Calculated minimum direct gap and volume per atom for crystals that contain antimony

This table covers minimum direct gap and volume per atom for 13 crystals that contain antimony. The numbers come from calculations. They were run in SIESTA with PBEsol.

| crystal | structure | minimum direct gap (eV) | volume per atom (Å³) |
|---|---|---|---|
| Al2Ga3Sb2As3 | I-4m2 | 0.30 | 25.642 |
| AlBSbAs | P3m1 | 1.02 | 20.773 |
| LiZnSb | P6_3mc | 0.50 | 19.841 |
| RbLi2Sb | Heusler | 1.47 | 24.862 |
| KSbF6 | Fm-3m | 4.81 | 22.603 |
| VFeSb | half-Heusler | 0.89 | 15.798 |
| Cs2AgSbCl6 | Fm-3m | 2.29 | 29.871 |
| Mn2CuSbSe4 | Cm | 0.52 | 23.791 |
| Al5Sb2As3 | R3m | 0.59 | 25.780 |
| Al2SbAs | P-4m2 | 0.69 | 26.334 |
| Ga3SbP2 | Imm2 | 0.65 | 23.069 |
| Ca3SbAs | Pm-3m | 0.43 | 31.755 |
| AlSbP2 | Cm | 0.58 | 23.493 |

Sort the crystals by volume per atom. The minimum direct gap then shows no clear order. The top value of the minimum direct gap belongs to KSbF6: 4.81 eV. The bottom value belongs to Al2Ga3Sb2As3: 0.30 eV.